Calculated mean nearest-neighbour distance and density of crystals of three elements

Listed below are the mean nearest-neighbour distance and density of 21 crystals of three elements. None of the values is taken from experiment: each was calculated with PBEsol, with VASP 6.6.1 used for the runs.

```json
[
  {"crystal": "Na4H3F", "structure": "Pm-3m", "mean nearest-neighbour distance (Å)": 2.3688, "density (g/cm³)": 1.78},
  {"crystal": "GaAlP2", "structure": "Pmm2", "mean nearest-neighbour distance (Å)": 2.3609, "density (g/cm³)": 3.25},
  {"crystal": "AlGa4P5", "structure": "I-4", "mean nearest-neighbour distance (Å)": 2.3566, "density (g/cm³)": 3.79},
  {"crystal": "LiGaSe2", "structure": "R3m", "mean nearest-neighbour distance (Å)": 2.3732, "density (g/cm³)": 4.25},
  {"crystal": "MgGeO3", "structure": "Cmcm", "mean nearest-neighbour distance (Å)": 1.9361, "density (g/cm³)": 5.25},
  {"crystal": "Co2RuSi6", "structure": "I4/mmm", "mean nearest-neighbour distance (Å)": 2.3106, "density (g/cm³)": 5.41},
  {"crystal": "ZrMo3Si8", "structure": "C222", "mean nearest-neighbour distance (Å)": 2.5426, "density (g/cm³)": 5.98},
  {"crystal": "Sc5In3N8", "structure": "Cmm2", "mean nearest-neighbour distance (Å)": 2.2274, "density (g/cm³)": 6.03},
  {"crystal": "CdCu3O4", "structure": "P3m1", "mean nearest-neighbour distance (Å)": 1.9561, "density (g/cm³)": 6.24},
  {"crystal": "AlAgO2", "structure": "P6_3/mmc", "mean nearest-neighbour distance (Å)": 1.9617, "density (g/cm³)": 6.32},
  {"crystal": "Ni4Si3Ge", "structure": "P2_1/m", "mean nearest-neighbour distance (Å)": 2.2803, "density (g/cm³)": 6.69},
  {"crystal": "VBeFe2", "structure": "Heusler", "mean nearest-neighbour distance (Å)": 2.3512, "density (g/cm³)": 7.12},
  {"crystal": "Hf3SiSe8", "structure": "C2/m", "mean nearest-neighbour distance (Å)": 2.5449, "density (g/cm³)": 7.13},
  {"crystal": "Ti2ZnAg", "structure": "P4/mmm", "mean nearest-neighbour distance (Å)": 2.7489, "density (g/cm³)": 7.16},
  {"crystal": "Zr4VN5", "structure": "R-3m", "mean nearest-neighbour distance (Å)": 2.2184, "density (g/cm³)": 7.24},
  {"crystal": "NiPdGe4", "structure": "R-3m", "mean nearest-neighbour distance (Å)": 2.4740, "density (g/cm³)": 7.62},
  {"crystal": "V3In2N", "structure": "P4_132", "mean nearest-neighbour distance (Å)": 2.2840, "density (g/cm³)": 8.07},
  {"crystal": "LiTlCo2", "structure": "P6_3/mmc", "mean nearest-neighbour distance (Å)": 2.4447, "density (g/cm³)": 9.56},
  {"crystal": "Ru4Si3Pb", "structure": "R3", "mean nearest-neighbour distance (Å)": 2.4434, "density (g/cm³)": 10.03},
  {"crystal": "FeNi5Pt2", "structure": "P4/mmm", "mean nearest-neighbour distance (Å)": 2.5483, "density (g/cm³)": 13.04},
  {"crystal": "Ta2WN3", "structure": "P3", "mean nearest-neighbour distance (Å)": 2.0566, "density (g/cm³)": 14.67}
]
```

Of the crystals listed, Ti2ZnAg has the largest mean nearest-neighbour distance (2.7489 Å), while MgGeO3 has the smallest mean nearest-neighbour distance (1.9361 Å). For the crystals listed here, the density cannot be predicted from the mean nearest-neighbour distance in any clear way. Although the mean nearest-neighbour distance is almost equal for Hf3SiSe8 (2.5449 Å) and FeNi5Pt2 (2.5483 Å), a clear difference in density is found, 7.13 g/cm³ compared with 13.04 g/cm³.